Calculated transverse speed of sound and elastic constant C11 of crystals that contain copper

Using LDA in VASP, we obtain the transverse speed of sound and elastic constant C11 of 15 crystals that contain copper. The table below lists the results.

| crystal | structure | transverse speed of sound (km/s) | C11 (GPa) |
|---|---|---|---|
| Cu5AgCl6 | P3m1 | 1.47 | 74.28 |
| AlCuSeS | R3m | 2.67 | 145.40 |
| CuI | zinc blende | 1.72 | 70.50 |
| Al3Cu | Cu3Au type | 3.10 | 185.95 |
| Be2CuAs2 | P-3m1 | 2.63 | 151.15 |
| AlCuIr2 | P4/mmm | 2.69 | 458.22 |
| Cu2O | Pn-3m | 0.84 | 156.31 |
| Al5Ni2Cu2Pt | P3m1 | 3.14 | 237.70 |
| AlCuRh2 | P4/mmm | 3.07 | 392.24 |
| ScInCu2 | Heusler | 2.64 | 160.67 |
| AlCuO2 | P6_3/mmc | 4.08 | 319.81 |
| HfInCu2 | Heusler | 2.27 | 196.22 |
| Al2CoCu | P4/mmm | 3.61 | 245.84 |
| TiInCu2 | Heusler | 2.55 | 180.86 |
| CuScO2 | R-3m | 3.15 | 231.68 |

The elastic constant C11 is highest for AlCuIr2, at 458.22 GPa, and lowest for CuI, at 70.50 GPa. The table shows a general tendency for the transverse speed of sound to increase along with the elastic constant C11, although not in every case. AlCuIr2 and CuScO2 go against this tendency: AlCuIr2 has the higher elastic constant C11 (458.22 GPa against 231.68 GPa), yet its transverse speed of sound is lower (2.69 km/s against 3.15 km/s). The same happens for HfInCu2 and AlCuSeS. Here HfInCu2 has the higher elastic constant C11 of the two, 196.22 GPa against 145.40 GPa for AlCuSeS, and yet its transverse speed of sound is lower, at 2.27 km/s compared with 2.67 km/s. For the crystals that contain aluminium, 7 in number, the mean elastic constant C11 is 283.59 GPa, while the remaining crystals average 152.71 GPa.